Below are the Fermi velocity and density of states near the Fermi level for 13 crystals of three elements, calculated with PBE as implemented in PySCF. These calculations start from structures that had already been relaxed with PBEsol. The mean atomic mass column comes straight from the chemical formula rather than from the calculations.

| crystal | mean Fermi velocity (×10⁵ m/s) | DOS within 0.2 eV of the Fermi level (states/eV per atom) | mean atomic mass (u) |
|---|---|---|---|
| BSbN2 (P3m1) | 4.8 | 0.225 | 40.15 |
| Cd2TeS (R-3m) | 5.3 | 0.244 | 96.12 |
| AlAu2Sn (P-6m2) | 11.5 | 0.271 | 134.91 |
| CdAgSb (half-Heusler) | 9.2 | 0.312 | 114.01 |
| InAu2Bi (P-6m2) | 10.4 | 0.344 | 179.44 |
| VMoN2 (P-3m1) | 4.9 | 0.466 | 43.73 |
| TiNiSi2 (P4/mmm) | 4.2 | 0.480 | 40.68 |
| AgAu2Sn (P-6m2) | 8.2 | 0.491 | 155.13 |
| Hg2TeSe (P4/mmm) | 6.9 | 0.529 | 151.94 |
| CrMoN2 (P-3m1) | 4.5 | 0.645 | 43.99 |
| Ti2AlIr (P4/mmm) | 3.1 | 0.992 | 78.73 |
| FeNiSe2 (P-3m1) | 2.5 | 1.073 | 68.12 |
| Ti2AlPt (P4/mmm) | 3.1 | 1.126 | 79.45 |

Looking at the Fermi velocity, the extremes are AlAu2Sn at 11.5 ×10⁵ m/s and FeNiSe2 at 2.5 ×10⁵ m/s. As a rough rule in this table, the Fermi velocity is higher for crystals whose mean atomic mass is higher, although not every pair follows it. This does not hold for FeNiSe2 and BSbN2: the mean atomic mass of FeNiSe2 is higher (68.12 u compared with 40.15 u), but its Fermi velocity is lower, 2.5 ×10⁵ m/s against 4.8 ×10⁵ m/s. Ti2AlPt and VMoN2 also go against the trend: Ti2AlPt has the higher mean atomic mass (79.45 u against 43.73 u), yet its Fermi velocity is lower, at 3.1 ×10⁵ m/s compared with 4.9 ×10⁵ m/s for VMoN2. Splitting the table, the 3 crystals that contain gold come to a mean Fermi velocity of 10.0 ×10⁵ m/s, and the others to 4.8 ×10⁵ m/s.